Calculations with PBEsol in the unnamed plane-wave code give the elastic constant C44, shear modulus, elastic constant C12 and mean nearest-neighbour distance for the 9 crystals that contain magnesium in the table below.

| crystal | structure | C44 (GPa) | shear modulus (GPa) | C12 (GPa) | mean nearest-neighbour distance (Å) |
|---|---|---|---|---|---|
| Mg3Hg3Te4Se2 | P3m1 | 10.89 | 13 | 33.94 | 2.7163 |
| ThMg2 | cubic Laves | 15.94 | 20 | 34.79 | 3.1635 |
| MgAg2SnSe4 | I-42m | 18.60 | 13 | 47.67 | 2.5798 |
| La2Mg17 | R-3m | 27.75 | 29 | 23.13 | 3.0270 |
| MgO | P4_2/mnm | 44.47 | 36 | 96.25 | 1.9557 |
| MgZnSn2O6 | R3 | 49.38 | 63 | 135.79 | 2.0354 |
| Mg2TiSnO6 | R3 | 72.15 | 79 | 131.10 | 1.9722 |
| Mg6TeSeO12 | R-3 | 78.70 | 74 | 87.41 | 1.9138 |
| MgSiO3 | R-3 | 100.70 | 124 | 145.87 | 1.8171 |

Of all the crystals in the table, MgSiO3 has the highest elastic constant C44, 100.70 GPa, and Mg3Hg3Te4Se2 the lowest, 10.89 GPa. Crystals with a higher elastic constant C44 mostly have a higher shear modulus as well. MgAg2SnSe4 and ThMg2 go against this. Although MgAg2SnSe4 has the higher elastic constant C44 of the two (18.60 GPa and 15.94 GPa), its shear modulus of 13 GPa is lower than the 20 GPa of ThMg2. The mean elastic constant C44 is 69.08 GPa for the 5 crystals that contain oxygen and 18.30 GPa for all the others.